## Films that contain cadmium: calculated ionisation energy, surface energy and mean nearest-neighbour distance

We calculated the ionisation energy, surface energy and mean nearest-neighbour distance of 12 films that contain cadmium with r2SCAN as implemented in the unnamed plane-wave code, and the table that follows reports the values obtained.

\begin{tabular}{lrrrrr}
\hline
crystal & crystal structure & film & ionisation energy (eV) & surface energy (J/m²) & mean nearest-neighbour distance (Å) \\
\hline
MgCdO2(10-10) & R-3m & 4.5 Å & 4.5 & 1.70 & 1.999 \\
Cd2SiO4(010) & Pbam & 4.9 Å & 4.9 & 1.49 & 1.896 \\
MgCd2O3(11-20) & P3m1 & 5.2 Å & 5.6 & 1.01 & 2.004 \\
MgZn2Cd3O6(10-10) & P31m & 5.1 Å & 6.0 & 0.91 & 1.953 \\
Ba2CdAs2(100) & Cmc2\_1 & 4.6 Å & 2.6 & 0.59 & 2.828 \\
Zn2Cd3Se2S3(11-20) & R3m & 8.1 Å & 6.1 & 0.38 & 2.407 \\
ZnCd2Hg2S5(010) & Cm & 8.1 Å & 6.1 & 0.35 & 2.409 \\
InCdSbS(11-20) & R3m & 11.0 Å & 5.1 & 0.32 & 2.594 \\
CdPb4Te5(110) & I4/m & 21.2 Å & 4.7 & 0.27 & 3.042 \\
CdTe(10-10) & wurtzite & 12.1 Å & 5.5 & 0.24 & 2.788 \\
Be3CdSeS3(11-20) & R3m & 9.0 Å & 5.6 & 0.19 & 2.155 \\
CdHgTeSe(11-20) & P3m1 & 4.6 Å & 5.7 & 0.16 & 2.623 \\
\hline
\end{tabular}

Within the table, CdPb4Te5(110) has the largest mean nearest-neighbour distance, at 3.042 Å, while Cd2SiO4(010) has the smallest, at 1.896 Å. A general tendency emerges from the data, in that a lower surface energy is usually found in crystals with a larger mean nearest-neighbour distance. One pair that departs from this trend is Ba2CdAs2(100) and Be3CdSeS3(11-20). Although the mean nearest-neighbour distance of Ba2CdAs2(100) is larger (2.828 Å compared with 2.155 Å), its surface energy of 0.59 J/m² is higher than the 0.19 J/m² found for Be3CdSeS3(11-20). The comparison of MgCdO2(10-10) with MgCd2O3(11-20) shows that a similar mean nearest-neighbour distance (1.999 Å and 2.004 Å) can go along with a distinctly different surface energy (1.70 J/m² and 1.01 J/m²).